Films that contain selenium: band gap, surface energy, ionisation energy and electron affinity

Logged here are 7 films that contain selenium with their band gap, surface energy, ionisation energy and electron affinity, computed at the PBEsol level using VASP.

| crystal | crystal structure | film | band gap (eV) | surface energy (J/m²) | ionisation energy (eV) | electron affinity (eV) |
|---|---|---|---|---|---|---|
| Cd2SeS(010) | Pmc2_1 | 7.3 Å | 1.319 | 0.313 | 5.7 | 4.349 |
| GeSe2(010) | Fdd2 | 15.7 Å | 1.320 | 0.279 | 5.8 | 4.504 |
| Cd3Te2Se(100) | Imm2 | 9.0 Å | 1.415 | 0.275 | 5.4 | 3.996 |
| GaCuSeS(11-20) | P3m1 | 5.8 Å | 0.703 | 0.272 | 5.2 | 4.542 |
| Zn3Hg2SeS4(11-20) | R3m | 4.0 Å | 2.060 | 0.253 | 5.8 | 3.784 |
| HfTiSe4(110) | I4_1/amd | 9.3 Å | 0.761 | 0.246 | 6.0 | 5.194 |
| KNaSe(110) | half-Heusler | 5.2 Å | 2.014 | 0.206 | 3.7 | 1.686 |

Where the electron affinity is larger, the band gap is mostly smaller, though not in every case. GeSe2(010) goes against this: its electron affinity is larger than that of Cd2SeS(010) (4.504 eV against 4.349 eV), yet its band gap is larger (1.320 eV against 1.319 eV). Nearly matching electron affinity values, 4.504 eV for GeSe2(010) and 4.542 eV for GaCuSeS(11-20), sit alongside a clear difference in band gap, 1.320 eV against 0.703 eV.